### Record of band gap and effective electron mass for crystals of 5 elements

Runs in SIESTA with LDA gave the band gap and effective electron mass of the 15 crystals of 5 elements listed in the table. Geometry: relaxed with r2SCAN prior to the calculations recorded here. The mean atomic mass was added from the formula and did not come from the calculations.

| crystal | band gap (eV) | mean atomic mass (u) | electron mass (mₑ) |
|---|---|---|---|
| SrHf2Si6PbO18 (P312) | 3.959 | 40 | 1.553 |
| BaSrHfSnO6 (F-43m) | 3.849 | 62 | 0.351 |
| BaSrZrSnO6 (I-4) | 3.834 | 53 | 0.483 |
| BaCaZrHfO6 (I-4) | 3.734 | 54 | 0.858 |
| BaSrHfSnO6 (Pmmm) | 3.237 | 62 | 0.347 |
| BaSrHfSnO6 (R-3m) | 2.764 | 62 | 0.358 |
| ScAl4GaIn2O12 (P1) | 2.317 | 32 | 0.335 |
| CsRbAgBiCl6 (F-43m) | 1.629 | 75 | 0.352 |
| MgCdSi2As2P2 (C2) | 1.357 | 51 | 0.446 |
| CsRbAgSbCl6 (F-43m) | 1.170 | 66 | 0.336 |
| CsRbAgAsCl6 (F-43m) | 1.059 | 61 | 0.323 |
| MgSiGeSnN4 (Cm) | 0.893 | 37 | 0.531 |
| HfSiGeSnO8 (I-4m2) | 0.734 | 44 | 0.242 |
| Al5Ga3In4As6P6 (P1) | 0.637 | 60 | 0.120 |
| Y2Sc4AlGaN8 (P1) | 0.427 | 35 | 0.279 |

SrHf2Si6PbO18 came out with the largest effective electron mass (1.553 mₑ), while Al5Ga3In4As6P6 had the smallest effective electron mass (0.120 mₑ). Crystals with a larger effective electron mass mostly had a larger band gap as well. One case ran the other way: MgSiGeSnN4, with the larger effective electron mass (0.531 mₑ against 0.347 mₑ for BaSrHfSnO6 (Pmmm)), had a band gap of 0.893 eV, smaller than the 3.237 eV of BaSrHfSnO6 (Pmmm).